The table lists the defect formation energy and density of states near the Fermi level of 13 point defects in crystals that contain tantalum, as calculated with PBE in Quantum ESPRESSO.

```
crystal,crystal structure,defect,defect formation energy (eV),DOS within 0.4 eV of the Fermi level (states/eV per atom)
TiTaNi4,F-43m,"Ni-on-Ta antisite, cell of 24 atoms",-0.275,1.138
Ti3TaSi2Ge2,Pmmm,"Ti vacancy (site 1 of 3), cell of 31 atoms",1.611,0.632
Ti2TaVSi4,Pmm2,"Ta-on-V antisite, cell of 32 atoms",0.046,0.558
Ta4Zn5,I4/mmm,"Zn vacancy (14-fold site), cell of 26 atoms",1.747,0.554
TaNbC,P3m1,"C vacancy, cell of 26 atoms",2.912,0.501
TaWMo5P7,P3m1,"Ta-on-P antisite (site 3 of 7), cell of 42 atoms",4.182,0.434
TaMo2N3,Pmm2,"N vacancy (site 3 of 4), cell of 23 atoms",1.362,0.405
HfTaAlC,P-3m1,"Al-on-Ta antisite, cell of 32 atoms",1.873,0.338
TaWSi2C4,P3m1,"Cu interstitial, cell of 33 atoms",2.091,0.326
ZrTa2C3,P-3m1,"Ta-on-Zr antisite, cell of 24 atoms",0.778,0.315
Ta3B2,P4/mbm,"C interstitial, cell of 31 atoms",1.808,0.263
TaNbN2,Pm,"Ta vacancy (site 3 of 3), cell of 23 atoms",4.096,0.253
Na2TaZnO4,P-6m2,"Na-on-Zn antisite, cell of 32 atoms",-1.470,0.108
```

Within this table, the defect formation energy and the density of states near the Fermi level appear to be unrelated. Among the crystals listed, 3 contain titanium. Their mean defect formation energy is 0.461 eV, compared with 1.938 eV for the rest. Among these crystals, the defect formation energy of the Ta-on-P antisite in TaWMo5P7 is the highest, at 4.182 eV. That of the Na-on-Zn antisite in Na2TaZnO4 is the lowest, at -1.470 eV.